## Elastic constant C12 and mean nearest-neighbour distance of crystals of space group P-62m, calculated

We calculated elastic constant C12 and mean nearest-neighbour distance for 8 crystals of space group P-62m. The runs used PBEsol in the unnamed plane-wave code. Results are in the table.

| crystal | C12 (GPa) | mean nearest-neighbour distance (Å) |
|---|---|---|
| NbPdSi | 140.72 | 2.50 |
| TaMoSi | 165.50 | 2.55 |
| TiMoGe | 171.25 | 2.58 |
| TiWGe | 181.85 | 2.58 |
| TiNbGe | 114.17 | 2.59 |
| BaCl2 | 32.29 | 3.11 |
| K5AgTe3 | 19.20 | 3.12 |
| Rb5AgTe3 | 16.92 | 3.21 |

TiWGe has the highest elastic constant C12 in the table, at 181.85 GPa. Rb5AgTe3 has the lowest, at 16.92 GPa. Crystals with a higher elastic constant C12 mostly have a smaller mean nearest-neighbour distance.

TiWGe and NbPdSi do not fit. With 181.85 GPa against 140.72 GPa, TiWGe has the higher elastic constant C12. Its mean nearest-neighbour distance, 2.58 Å, is nonetheless larger than that of NbPdSi, 2.50 Å. Grouped by whether they contain germanium: mean elastic constant C12 is 155.76 GPa for the 3 that do and 74.93 GPa for those that do not.